# Table of density and lattice parameter a for crystals of space group P3_121

The table lists the density and lattice parameter a of 7 crystals of space group P3_121, calculated with PET-MAD-S 1.6 in UPET 0.3.1. The column of mean atomic masses follows from the formulas and requires no calculation of the crystals.

```
crystal,mean atomic mass (u),density (g/cm³),a (Å)
GeSe2,77,4.673,6.202
GeS2,46,3.234,5.901
AlSbO4,35,3.792,5.224
GaAsO4,35,4.198,4.998
SiO2,20,2.630,4.924
S,32,1.928,4.662
AlNO4,17,2.943,4.437
```

Crystals with a higher mean atomic mass tend to have a larger lattice parameter a, although not without exception. An exception is S: its mean atomic mass is higher than that of SiO2 (32 u against 20 u), yet its lattice parameter a is smaller (4.662 Å against 4.924 Å). The lattice parameter a ranges from 4.437 Å for AlNO4 to 6.202 Å for GeSe2.